For 14 crystals of space group P3m1 I computed the mean nearest-neighbour distance and Fermi velocity with r2SCAN in the unnamed plane-wave code, and the results are collected in the table below.

| crystal | mean nearest-neighbour distance (Å) | mean Fermi velocity (×10⁵ m/s) |
|---|---|---|
| TiCoN2 | 1.911 | 3.03 |
| TaRuCN | 2.073 | 3.14 |
| NbVC | 2.090 | 2.62 |
| SrGeCO | 2.099 | 2.02 |
| TiNbN | 2.120 | 3.31 |
| TaWC | 2.144 | 6.96 |
| HfMoC | 2.184 | 2.14 |
| TaWSi | 2.538 | 5.96 |
| RhRu | 2.641 | 4.84 |
| TaWGe | 2.646 | 5.47 |
| AgPt2Ru | 2.705 | 3.29 |
| InAuPdSb | 2.765 | 8.94 |
| InAu2Sn | 2.772 | 10.31 |
| InAgAuSn | 2.826 | 10.85 |

Looking at the Fermi velocity, the extremes are InAgAuSn at 10.85 ×10⁵ m/s and SrGeCO at 2.02 ×10⁵ m/s. Crystals with a higher Fermi velocity tend to have a larger mean nearest-neighbour distance as well, though the trend is not strict. The trend breaks for TaWC relative to AgPt2Ru, where a higher Fermi velocity (6.96 ×10⁵ m/s rather than 3.29 ×10⁵ m/s) comes with a mean nearest-neighbour distance that is smaller, namely 2.144 Å rather than 2.705 Å. Likewise, the Fermi velocity of TiCoN2 is higher than that of SrGeCO (3.03 ×10⁵ m/s compared with 2.02 ×10⁵ m/s), although its mean nearest-neighbour distance (1.911 Å) is smaller than the 2.099 Å found for SrGeCO. Despite a very similar Fermi velocity, 3.31 ×10⁵ m/s and 3.29 ×10⁵ m/s, the mean nearest-neighbour distance of TiNbN (2.120 Å) is clearly different from that of AgPt2Ru (2.705 Å).